## Crystals with the fluorite structure: lattice parameter a and formation energy

The following table gives lattice parameter a and formation energy for 13 crystals with the fluorite structure, as calculated by SIESTA 5.4.2 at the PBEsol level.

```
crystal,a (Å),formation energy (eV/atom)
CaBr2,7.06,-2.4057
CdBr2,6.82,-0.9446
CaCl2,6.64,-2.6054
ZnIn2,6.52,0.0716
CuSn2,6.43,0.0683
SrF2,5.78,-4.1102
NiMo2,5.70,0.7406
RuSi2,5.65,-0.2510
CaF2,5.43,-4.1445
MgF2,4.96,-3.5612
PdO2,4.94,-0.1966
MoO2,4.91,-1.8434
SiO2,4.57,-1.8680
```

Lattice parameter a ranges from 4.57 Å for SiO2 to 7.06 Å for CaBr2. Lattice parameter a and formation energy show no clear relation in this table.

Similar lattice parameter a does not imply similar formation energy: SrF2 has 5.78 Å and −4.1102 eV/atom, NiMo2 has 5.70 Å and 0.7406 eV/atom. Crystals that contain oxygen (3 entries) have a mean lattice parameter a of 4.81 Å, the others one of 6.10 Å. The series MgF2 4.96 Å, CaF2 5.43 Å, SrF2 5.78 Å differs in a single element, taken from successive rows of one group. Lattice parameter a increases throughout.